Below are 11 crystals that contain gallium. Their longitudinal speed of sound, refractive index and volume per atom come from PBE calculations carried out in VASP 6.6.1.

| crystal | longitudinal speed of sound (km/s) | long-wavelength refractive index | volume per atom (Å³) |
|---|---|---|---|
| LuAl2GaO6 (R3) | 6.83 | 2.0 | 10.21 |
| AlGa2InO6 (R3) | 7.06 | 2.1 | 10.43 |
| LuGaIn2O6 (P-6m2) | 5.59 | 2.2 | 13.20 |
| Al5GaN6 (R3) | 9.71 | 2.2 | 10.82 |
| LaGaO3 (R-3c) | 6.11 | 2.2 | 12.19 |
| LaGa2BiO6 (P4/mmm) | 6.04 | 2.6 | 11.95 |
| GaN (rock salt) | 7.43 | 2.9 | 9.75 |
| ScGaN2 (R-3m) | 7.61 | 3.0 | 10.65 |
| GaAlP2 (P-4m2) | 6.77 | 3.1 | 20.87 |
| Al5GaAs4P2 (Cm) | 6.08 | 3.1 | 22.63 |
| LiGaC (P6_3/mmc) | 5.77 | 3.4 | 12.59 |

The longitudinal speed of sound and the volume per atom tend to move in opposite directions: a higher longitudinal speed of sound usually means a smaller volume per atom. The tendency does not hold for Al5GaN6 and LuAl2GaO6. Although Al5GaN6 has the higher longitudinal speed of sound, 9.71 km/s compared with 6.83 km/s, its volume per atom of 10.82 Å³ is larger than the 10.21 Å³ of LuAl2GaO6.

Averaged over the 3 crystals that contain nitrogen, the longitudinal speed of sound is 8.25 km/s. For the remaining crystals the mean is 6.28 km/s. Although the longitudinal speed of sound of LuAl2GaO6 (6.83 km/s) is close to that of GaAlP2 (6.77 km/s), their volumes per atom differ clearly: 10.21 Å³ against 20.87 Å³.